# Crystals that contain tellurium: calculated volume per atom and minimum direct gap

Using VASP with PBEsol, the volume per atom and minimum direct gap were calculated for 15 crystals that contain tellurium, and the table below presents them side by side.

```
crystal       structure  volume per atom (Å³)  minimum direct gap (eV)
BaAuTeF          P4/nmm                  23.3                      0.6
Pt4Te3SeS4          R3m                  24.0                      0.7
Zn2TeSe          Pmn2_1                  25.1                      0.8
Li2YTe2F           Cmmm                  26.1                      0.9
AlGaCu2Te4           Pc                  26.9                      0.5
Na2HgSiTeSe3         Cm                  27.2                      0.9
Mg2TeS            P-4m2                  27.5                      1.7
LiAlTe2           I-42d                  29.5                      2.2
Zn2CdTe3         P6_3mc                  30.0                      0.8
Mg2GaCuTe4        I-42m                  30.0                      0.9
Zn2CdHgTe4           Cm                  31.0                      0.4
MgCd4Te3Se2       I-4m2                  31.2                      0.7
LaInTeS             R3m                  31.4                      1.5
Al2HgTe4            I-4                  31.7                      1.2
KIn3P2Te2         P-4m2                  33.0                      0.4
```

Knowing the minimum direct gap of a crystal in this table tells us little about its volume per atom, since the two are not related in any evident way.